Calculations with PBEsol in the unnamed code give the defect formation energy, density of states near the Fermi level, maximum shift of a host atom and outward shift of the neighbours of 7 point defects in crystals that contain palladium, collected in the table.

```
crystal     crystal structure                                                       defect  defect formation energy (eV)  DOS within 0.4 eV of the Fermi level (states/eV per atom)  max. shift of a host atom (Å)  mean outward shift of neighbours (Å)
Ti2PdIrSi4                 Pm                   Ti vacancy (site 2 of 2), cell of 31 atoms                         1.465                                                        0.5                          0.189                                 −0.10
CuPd2Sn                  Pmmm         Cu vacancy (next to 8 Pd and 4 Sn), cell of 31 atoms                         0.448                                                        0.4                          0.132                                 −0.01
ScPd7As2               I4/mmm                                 As vacancy, cell of 29 atoms                         1.998                                                        0.3                          0.101                                 −0.06
LiMnPd2               Heusler                                 Pd vacancy, cell of 31 atoms                         1.835                                                        0.3                          0.096                                 −0.08
Sc2Al3Pd3               P-4m2  Al-on-Sc antisite (next to 4 Al and 8 Pd), cell of 32 atoms                         0.251                                                        0.7                          0.090                                 −0.06
Pd5GeSn                P4/mmm                  Pd vacancy (12-fold site), cell of 27 atoms                         1.293                                                        0.3                          0.036                                 −0.03
Fe6PdPt                P4/mmm                          Pt-on-Pd antisite, cell of 32 atoms                        −0.557                                                        1.2                          0.010                                  0.00
```

Among these crystals, the defect formation energy of the As vacancy in ScPd7As2 is highest, at 1.998 eV. That of the Pt-on-Pd antisite in Fe6PdPt is lowest, at −0.557 eV. In most cases, the density of states near the Fermi level is lower where the defect formation energy is higher. Compared with the Cu vacancy in CuPd2Sn, the Ti vacancy in Ti2PdIrSi4 has a higher defect formation energy, 1.465 eV against 0.448 eV, and nevertheless a higher density of states near the Fermi level, 0.5 states/eV per atom against 0.4 states/eV per atom.

Each defect is neutral. The reference for exchanged atoms is the corresponding pure element.